Calculated elastic constant C13 and elastic constant C44 of crystals of space group P-6m2

With SevenNet-0 in SevenNet, the elastic constant C13 and elastic constant C44 were calculated for 18 crystals of space group P-6m2, and the table collects the results.

```json
[
  {"crystal": "MnZnAl9W", "C13 (GPa)": 71.63, "C44 (GPa)": 6.8},
  {"crystal": "Cu7Ir", "C13 (GPa)": 66.64, "C44 (GPa)": 11.3},
  {"crystal": "LaZnGa", "C13 (GPa)": 48.06, "C44 (GPa)": 11.6},
  {"crystal": "Al5Co3Ru2", "C13 (GPa)": 61.73, "C44 (GPa)": 33.6},
  {"crystal": "YFePt4", "C13 (GPa)": 119.91, "C44 (GPa)": 34.5},
  {"crystal": "Co3Ni5Ru2", "C13 (GPa)": 157.45, "C44 (GPa)": 46.4},
  {"crystal": "NiCuIr2", "C13 (GPa)": 149.87, "C44 (GPa)": 48.1},
  {"crystal": "NbRh6Mo", "C13 (GPa)": 200.45, "C44 (GPa)": 49.9},
  {"crystal": "NbCo6Mo", "C13 (GPa)": 176.10, "C44 (GPa)": 54.1},
  {"crystal": "TaWCN", "C13 (GPa)": 203.39, "C44 (GPa)": 61.5},
  {"crystal": "La2ScFeO6", "C13 (GPa)": 110.83, "C44 (GPa)": 70.7},
  {"crystal": "NbIr6Mo", "C13 (GPa)": 247.90, "C44 (GPa)": 71.4},
  {"crystal": "TaNbC2", "C13 (GPa)": 185.85, "C44 (GPa)": 77.5},
  {"crystal": "ZrWC2", "C13 (GPa)": 196.61, "C44 (GPa)": 80.0},
  {"crystal": "WMo3N4", "C13 (GPa)": 227.92, "C44 (GPa)": 80.2},
  {"crystal": "NbMoSiC", "C13 (GPa)": 213.69, "C44 (GPa)": 89.0},
  {"crystal": "Nb3MoN4", "C13 (GPa)": 248.42, "C44 (GPa)": 96.1},
  {"crystal": "ZnSiN2", "C13 (GPa)": 185.30, "C44 (GPa)": 136.9}
]
```

No crystal in the table exceeds the elastic constant C13 of Nb3MoN4 (248.42 GPa), and none falls below that of LaZnGa (48.06 GPa). Crystals with a higher elastic constant C44 tend to have a higher elastic constant C13 as well. An exception is ZnSiN2: its elastic constant C44 is higher than that of NbIr6Mo (136.9 GPa against 71.4 GPa), yet its elastic constant C13 is lower (185.30 GPa against 247.90 GPa). For the 6 crystals that contain molybdenum, the elastic constant C13 averages 219.08 GPa. The remaining crystals average 129.77 GPa. Along the series NbCo6Mo 176.10 GPa, NbRh6Mo 200.45 GPa, NbIr6Mo 247.90 GPa, in which one element moves down its group, the elastic constant C13 rises at every step. The elastic constant C44 hardly separates La2ScFeO6 from NbIr6Mo, at 70.7 GPa and 71.4 GPa, while the elastic constant C13 does, at 110.83 GPa and 247.90 GPa.